Reading a table of films with (0001) faces: density of states near the Fermi level and work function

The density of states near the Fermi level and work function of 11 films with (0001) faces appear in the table that follows. They come from calculations with PBEsol, carried out in GPAW 26.7.0. All geometries were taken from earlier relaxations with PBE.

```
crystal,crystal structure,film,DOS within 0.2 eV of the Fermi level (states/eV per atom),work function (eV)
Zn(0001),hcp,7.4 Å,0.205,4.40
Fe3CoPt(0001),–,"8 Å, Pt at the surface",0.897,4.98
Pd2Rh(0001),–,"14 Å, Pd at the surface",2.148,5.21
In3Ag3Au2(0001),–,"10 Å, In at the surface",0.311,4.19
Rh3Mo(0001),P6_3/mmc,8.7 Å,1.305,5.22
Mg7Ag2Au3(0001),–,"13 Å, Ag at the surface",0.411,4.12
Co2Ir(0001),–,"12 Å, Ir at the surface",1.023,5.54
CoCu2(0001),P-3m1,6.3 Å,1.129,4.99
LiZn3(0001),P6_3/mmc,8.7 Å,0.317,4.18
Mg7Au3Hg2(0001),–,"13 Å, Hg at the surface",0.432,4.26
TaSi2(0001),–,"11 Å, Ta at the surface",0.733,4.28
```

The work function and the density of states near the Fermi level broadly rise together: the crystals with a larger work function are, for the most part, those with a higher density of states near the Fermi level. Compare Zn(0001) with Mg7Ag2Au3(0001). The work function of Zn(0001) is larger (4.40 eV against 4.12 eV), while its density of states near the Fermi level is lower (0.205 states/eV per atom against 0.411 states/eV per atom).